## Calculated transverse speed of sound, longitudinal speed of sound and mean nearest-neighbour distance for crystals of space group P-4m2

This entry recorded the transverse speed of sound, longitudinal speed of sound and mean nearest-neighbour distance of 15 crystals of space group P-4m2. All values were calculated at the SevenNet-0 level with SevenNet.

| crystal | transverse speed of sound (km/s) | longitudinal speed of sound (km/s) | mean nearest-neighbour distance (Å) |
|---|---|---|---|
| Si7Ge | 4.1 | 7.418 | 2.373 |
| VCr5Si2 | 2.9 | 6.697 | 2.325 |
| ScInN2 | 3.0 | 6.139 | 2.132 |
| NbV5Ni2 | 2.6 | 5.835 | 2.424 |
| ZrNbO4 | 2.8 | 5.748 | 2.063 |
| NbV5Pt2 | 2.3 | 5.546 | 2.401 |
| MgCdO2 | 2.5 | 5.436 | 2.067 |
| MgCdS2 | 2.3 | 4.810 | 2.496 |
| TaCo3Rh3W | 2.0 | 4.700 | 2.626 |
| CrPt2W5 | 1.8 | 4.628 | 2.564 |
| SiGe3 | 2.3 | 4.476 | 2.446 |
| Ti2NiPtGe2 | 1.7 | 4.453 | 2.491 |
| MgCdSe2 | 1.9 | 3.912 | 2.624 |
| SiSn3 | 1.7 | 3.666 | 2.698 |
| MgCdTe2 | 1.5 | 3.335 | 2.833 |

Of the crystals listed, Si7Ge had the highest transverse speed of sound, 4.1 km/s, and MgCdTe2 had the lowest transverse speed of sound, 1.5 km/s. Crystals with a higher transverse speed of sound tended to have a higher longitudinal speed of sound as well. Compared with TaCo3Rh3W, SiGe3 had a higher transverse speed of sound, 2.3 km/s against 2.0 km/s, but a lower longitudinal speed of sound, 4.476 km/s against 4.700 km/s, contrary to the tendency.